The table that follows gathers 7 crystals of space group C2 together with their band gaps. The values are not measured but calculated, with PBE as implemented in VASP. I have included the mean atomic mass for reference. It is taken from the formula, not computed.

| crystal | band gap (eV) | mean atomic mass (u) |
|---|---|---|
| Si4GeC3O16 | 5.1 | 19.9 |
| Li4AlGa2InO8 | 2.8 | 27.3 |
| LuScSi2O7 | 4.6 | 35.3 |
| MnZnSb2O7 | 0.0 | 43.3 |
| Nb2S5 | 0.6 | 49.4 |
| LaTa2AlS8 | 0.9 | 65.4 |
| In4AgAu3I4N4 | 0.0 | 107.6 |

There is a tendency, though not a strict one, for the mean atomic mass to decrease as the band gap increases. A counterexample: LaTa2AlS8 (band gap 0.9 eV, mean atomic mass 65.4 u) and MnZnSb2O7 (band gap 0.0 eV, mean atomic mass 43.3 u). The band gap of LaTa2AlS8 is larger, yet its mean atomic mass is higher. The mean band gap is 3.1 eV for the 4 crystals that contain oxygen and 0.5 eV for all the others.